### Table of band gap and electron affinity for films with (110) faces

Quantum ESPRESSO 7.5 calculations at the PBE level gave the band gap and electron affinity of the 6 films with (110) faces listed here. Geometries were relaxed with LDA in a preceding step.

```
crystal       crystal structure    film  band gap (eV)  electron affinity (eV)
LuYN2(110)               P4/mmm   9.5 Å           0.19                    2.90
ZrSiO4(110)            I4_1/amd   9.3 Å           4.41                    3.36
ScInN2(110)              P4/mmm  11.3 Å           0.18                    3.50
GaCuSe2(110)              I-42d   7.8 Å           1.20                    3.85
IrSbS(110)               Pmn2_1  12.1 Å           0.34                    4.53
AlP(110)            zinc blende   5.8 Å           0.39                    5.17
```

There is no evident relation between electron affinity and band gap in these data.